Below are the volume per atom, minimum direct gap and density of 13 crystals that contain oxygen. The values are results of r2SCAN calculations carried out with VASP.

```
crystal             volume per atom (Å³)  minimum direct gap (eV)  density (g/cm³)
MgGeO3 (Pnma)                      9.170                     3.88             5.25
Y2Si2O7 (Fd-3m)                   10.110                     5.65             5.17
SrAl2PbO6 (R32)                   10.668                     0.21             6.92
HfSnO4 (P4/nbm)                   11.067                     3.72             9.03
Ca4PdO6 (R-3c)                    12.733                     2.19             4.30
SrHfTiPbO6 (F-43m)                12.960                     3.04             7.91
ScBiO3 (R-3c)                     13.191                     2.39             7.60
La2Lu2Y2O9 (P3m1)                 14.218                     4.20             7.39
Y2O3 (Pccn)                       14.718                     3.66             5.10
CsLaNb2O7 (P4/mmm)                15.708                     2.32             5.47
RbKAl2Ge2O8 (P3)                  15.820                     4.56             3.39
BaSeO4 (F-43m)                    18.411                     4.07             4.21
SnO2 (P1)                         27.481                     2.94             3.04
```

The minimum direct gap ranges from 0.21 eV for SrAl2PbO6 to 5.65 eV for Y2Si2O7. Comparing the minimum direct gap with the density for these crystals gives no clear relation. For the 3 crystals that contain yttrium, the mean minimum direct gap is 4.50 eV. The rest have a mean of 2.93 eV. HfSnO4 and Y2O3 differ little in minimum direct gap (3.72 eV against 3.66 eV) but clearly in density (9.03 g/cm³ against 5.10 g/cm³).